### Results for crystals of space group P-3m1: volume per atom and maximum zone-centre phonon frequency without LO shift

For 17 crystals of space group P-3m1 I computed the volume per atom and maximum zone-centre phonon frequency without LO shift with PBEsol in the unnamed code. The table gives the results.

| crystal | volume per atom (Å³) | max. phonon at Γ, no LO shift (cm⁻¹) |
|---|---|---|
| K2Al2Sb2O7 | 17.177 | 979.3 |
| Ba3ZrSn2O9 | 14.189 | 770.2 |
| Ba3Ti2SnO9 | 12.990 | 742.2 |
| HfTi2C3 | 10.687 | 692.1 |
| Sr2MnPbO6 | 14.718 | 615.7 |
| Hf2NbO6 | 10.506 | 587.5 |
| Co2NiSi6 | 12.589 | 412.4 |
| Al3Co2 | 13.310 | 391.9 |
| Al3Ir2 | 15.434 | 370.7 |
| TiAl2Ru3 | 13.498 | 350.4 |
| Al3Rh2 | 15.187 | 350.2 |
| TaAl | 16.929 | 341.7 |
| SrAl2Ga2 | 23.475 | 260.0 |
| CoCuSn2 | 17.272 | 249.9 |
| Cu2AuCl3 | 16.977 | 224.9 |
| CdAg2Au | 17.387 | 166.2 |
| AgPtBi2 | 23.845 | 164.3 |

The highest maximum zone-centre phonon frequency without LO shift I found is that of K2Al2Sb2O7 (979.3 cm⁻¹). The lowest maximum zone-centre phonon frequency without LO shift is that of AgPtBi2 (164.3 cm⁻¹). In general, where the volume per atom is larger, the maximum zone-centre phonon frequency without LO shift tends to be lower. K2Al2Sb2O7 and Al3Co2 go against this. K2Al2Sb2O7 has the larger volume per atom of the two (17.177 Å³ against 13.310 Å³), but its maximum zone-centre phonon frequency without LO shift of 979.3 cm⁻¹ is higher than the 391.9 cm⁻¹ of Al3Co2. K2Al2Sb2O7 and CdAg2Au are almost equal in volume per atom, at 17.177 Å³ and 17.387 Å³. Their maximum zone-centre phonon frequencies without LO shift, 979.3 cm⁻¹ and 166.2 cm⁻¹, are clearly apart.